Calculated density and volume per atom for crystals that contain sodium

Listed below are the density and volume per atom of 16 crystals that contain sodium, as calculated with SevenNet-0 in SevenNet 0.13.0.

| crystal | density (g/cm³) | volume per atom (Å³) |
|---|---|---|
| NaAlO2 (R-3m) | 3.49 | 9.7 |
| Na2MnCoO4 (P-3m1) | 4.25 | 10.9 |
| NaTaO3 (cubic perovskite) | 6.62 | 12.6 |
| KNaNb2O6 (Pmma) | 4.35 | 13.1 |
| NaNO2 (Imm2) | 2.07 | 13.8 |
| NaPb2IO6 (Fm-3m) | 7.69 | 14.3 |
| NaCu3O2 (R-3m) | 4.63 | 14.7 |
| NaAgO (P4/mmm) | 5.00 | 16.3 |
| Na2SO (P31m) | 2.13 | 18.3 |
| Na3Li4AgS4 (P-43m) | 2.35 | 19.6 |
| NaAuCl2 (P4/mmm) | 5.51 | 21.9 |
| NaAs2 (cubic Laves) | 4.24 | 22.6 |
| Na2V3Cl8 (R-3m) | 2.55 | 24.1 |
| NaGdSeS (R3m) | 4.81 | 25.1 |
| NaSrP (P-62m) | 3.06 | 25.6 |
| Na2MnZnBi2 (P-4m2) | 6.10 | 26.5 |

In this table, the density and the volume per atom show no clear relation. The density follows from two numbers: the mean atomic mass in u and the volume per atom in Å³. Their ratio, times 1.6605, gives the density in g/cm³. Na2MnCoO4 and NaAs2 have nearly the same density (4.25 g/cm³ and 4.24 g/cm³), but clearly different values of the volume per atom: 10.9 Å³ and 22.6 Å³. Looking at the density column, the values range from 2.07 g/cm³ for NaNO2 up to 7.69 g/cm³ for NaPb2IO6. If you take only the 3 crystals that contain sulfur, the mean density is 3.10 g/cm³, compared with 4.58 g/cm³ for the rest.